This table lists the ionisation energy and electron affinity of 6 films that contain gallium. All values were calculated with revPBE+D3(BJ) in CP2K. The crystal structures were relaxed beforehand with a different method, PBEsol.

```
crystal           crystal structure                     film  ionisation energy (eV)  electron affinity (eV)
InGaZnO4(11-20)                 R3m                    8.3 Å                   5.961                   4.443
GaAlAs2(11-20)                  R3m                    8.0 Å                   5.114                   4.009
GaN(10-10)                 wurtzite                   11.0 Å                   5.565                   3.861
La2AlGaO6(100)                 I4/m                    8.1 Å                   6.010                   2.687
Ga2Se3(010)                       –  12 Å, Se at the surface                   5.267                   3.924
Al2Ga2InAs5(100)              I-4m2                    6.1 Å                   4.750                   4.641
```

The electron affinity and the ionisation energy mostly move in opposite directions here. Where the electron affinity is larger, the ionisation energy is usually lower. InGaZnO4(11-20) and Ga2Se3(010) break the pattern. InGaZnO4(11-20) has the larger electron affinity, at 4.443 eV against 3.924 eV. Its ionisation energy, 5.961 eV, is higher than the 5.267 eV of Ga2Se3(010). The electron affinity spans a range from 2.687 eV for La2AlGaO6(100) to 4.641 eV for Al2Ga2InAs5(100).